A look at mean nearest-neighbour distance, elastic constant C44, shear modulus and band gap in crystals that contain sulfur

The table below lists the mean nearest-neighbour distance, elastic constant C44, shear modulus and band gap of 15 crystals that contain sulfur, all calculated with LDA in GPAW.

```
crystal          mean nearest-neighbour distance (Å)  C44 (GPa)  shear modulus (GPa)  band gap (eV)
Ba2SnS3 (P-3m1)                                3.030      42.45                26.98           1.32
Cd2SnS3 (P-3m1)                                2.705      40.28                34.34           0.00
Y4AsPS3 (P-6m2)                                2.682      31.35                34.26           0.00
LiYS2 (R-3m)                                   2.662      26.90                35.14           1.59
Mg2SnS3 (P-3m1)                                2.631      51.75                42.11           0.85
CdHgSeS (R3m)                                  2.538      13.95                15.85           0.00
MgCdS2 (P3m1)                                  2.442      16.30                18.45           1.86
ZnHgSeS (P3m1)                                 2.407      19.22                21.34           0.00
MgZnSeS (P3m1)                                 2.388      17.79                22.69           1.64
WS2 (P6_3/mmc)                                 2.385      21.07                48.92           0.82
NbAg3S4 (P-43m)                                2.378       9.89                16.02           1.58
ZnCdSeS (R3m)                                  2.366      20.51                23.96           1.06
AlGaS3 (R3c)                                   2.364      40.37                47.82           1.63
CdZnS2 (P-4m2)                                 2.349      36.92                26.24           1.36
BeHgS2 (P-4m2)                                 2.218      42.06                32.15           1.12
```

As a rule, elastic constant C44 and shear modulus rise together in this table. Ba2SnS3 and WS2 go against this tendency. Ba2SnS3 has the higher elastic constant C44 (42.45 GPa against 21.07 GPa), yet its shear modulus is lower than that of WS2: 26.98 GPa compared with 48.92 GPa. On average, the elastic constant C44 comes to 44.83 GPa for the 3 crystals that contain tin, and to 24.69 GPa for the rest. Looking at elastic constant C44 alone, Mg2SnS3 leads with 51.75 GPa, and NbAg3S4 trails with 9.89 GPa. Take Cd2SnS3 and AlGaS3. Their elastic constants C44 almost coincide at 40.28 GPa and 40.37 GPa, but their shear moduli, 34.34 GPa and 47.82 GPa, are clearly apart.

Some of these crystals exist only on paper, and calculations of this kind cannot show which of them can be made.